## Volume per atom, density of states near the Fermi level, formation energy and electron mean free path at 300 K of crystals that contain silver

Here are 20 crystals that contain silver with their volume per atom, density of states near the Fermi level, formation energy and electron mean free path at 300 K, all calculated with PBEsol in the unnamed plane-wave code.

```
crystal       structure  volume per atom (Å³)  DOS within 0.2 eV of the Fermi level (states/eV per atom)  formation energy (eV/atom)  electron mean free path at 300 K (nm)
AlAg7             Fm-3m                  16.5                                                       0.23                       −0.05                                     24
Ag3Au              Pmm2                  16.7                                                       0.25                       −0.03                                     36
AgAu               Pmmn                  16.8                                                       0.26                       −0.04                                     31
Al3NiAgIr          P4mm                  13.7                                                       0.26                       −0.56                                     19
Cu2Ag              Immm                  13.2                                                       0.28                        0.09                                     34
Ag3Pd          P6_3/mmc                  16.1                                                       0.28                       −0.04                                     51
LiAg7             Fm-3m                  16.4                                                       0.29                       −0.07                                     34
CuAgSn             R-3m                  18.8                                                       0.31                        0.06                                     15
CuAgPt     half-Heusler                  16.2                                                       0.31                        0.30                                     28
SrCuAgGe2         I-4m2                  19.5                                                       0.31                       −0.37                                     12
Ag2AuSb           P-3m1                  19.2                                                       0.33                        0.10                                      8
Al7Ag              Cmmm                  16.3                                                       0.33                       −0.01                                     14
In2Ag            I4/mcm                  21.8                                                       0.39                       −0.05                                     10
AgPt            WC type                  15.7                                                       0.40                       −0.03                                     23
In2CuAg           P-3m1                  20.1                                                       0.42                        0.03                                     10
TiGa2Ag          P4/mmm                  15.6                                                       0.44                       −0.33                                     11
In2Ni3Ag          P-6m2                  16.3                                                       0.58                       −0.05                                     11
AgPd               Pmmn                  15.5                                                       0.58                       −0.03                                     24
AgIrRuMo           P3m1                  14.8                                                       0.75                        0.17                                      6
TiAl2Ag           I-4m2                  16.0                                                       0.76                       −0.19                                      4
```

- I see a tendency for the density of states near the Fermi level to be lower in crystals whose electron mean free path at 300 K is longer.
- Compare AgPd with Ag2AuSb. The electron mean free path at 300 K is 24 nm for AgPd and 8 nm for Ag2AuSb. The density of states near the Fermi level is 0.58 states/eV per atom and 0.33 states/eV per atom. So AgPd has the longer electron mean free path at 300 K and yet the higher density of states near the Fermi level.
- TiAl2Ag has the shortest electron mean free path at 300 K, 4 nm, and Ag3Pd the longest, 51 nm.